# Point defects in crystals that contain oxygen: maximum atomic spin moment, change in volume per atom and maximum gap near the Fermi level

For 10 point defects in crystals that contain oxygen we calculated the maximum atomic spin moment, change in volume per atom and maximum gap near the Fermi level with PBEsol, using the unnamed code. The results are collected in the table below.

| crystal | crystal structure | defect | max. spin moment of an atom (μB) | change in volume (%) | max. gap near the Fermi level (eV) |
|---|---|---|---|---|---|
| CdSnO3 | Pnma | Ga-doped, cell of 40 atoms | 0.100 | -1.244 | 0.93 |
| BaO | NiAs type | Rb-doped, cell of 36 atoms | 0.062 | 0.290 | 2.59 |
| CdSiSnO5 | C2/c | Ga-doped, cell of 32 atoms | 0.162 | 1.699 | 2.10 |
| YNbO4 | P2/c | 12.5% N | 0.466 | 1.701 | 2.03 |
| SiO2 | P4_12_12 | H-doped, cell of 48 atoms | 0.133 | 3.028 | 3.21 |
| ScNbO4 | P2/c | Ca-doped, cell of 24 atoms | 0.090 | 3.122 | 3.58 |
| CsBe2BO3F2 | R32 | Cl-doped, cell of 36 atoms | 0.110 | 3.721 | 5.75 |
| Ba2ScNbO6 | Fm-3m | Sr-doped, cell of 40 atoms | 0.147 | 4.093 | 2.63 |
| ZrSiO4 | C2 | 25% Ga | 0.372 | 5.577 | 3.23 |
| Li2O | Pnma | As-doped, cell of 48 atoms | 0.319 | 9.086 | 3.57 |

At 9.086 %, the change in volume per atom of As-doped Li2O is the largest in the set. The smallest value, -1.244 %, belongs to Ga-doped CdSnO3. Broadly speaking, the maximum gap near the Fermi level follows the change in volume per atom: where one is larger, the other is usually larger. The comparison of YNbO4 with 12.5% N with Rb-doped BaO runs counter to this trend. Although YNbO4 with 12.5% N has the larger change in volume per atom of the two (1.701 % against 0.290 %), its maximum gap near the Fermi level is smaller (2.03 eV against 2.59 eV).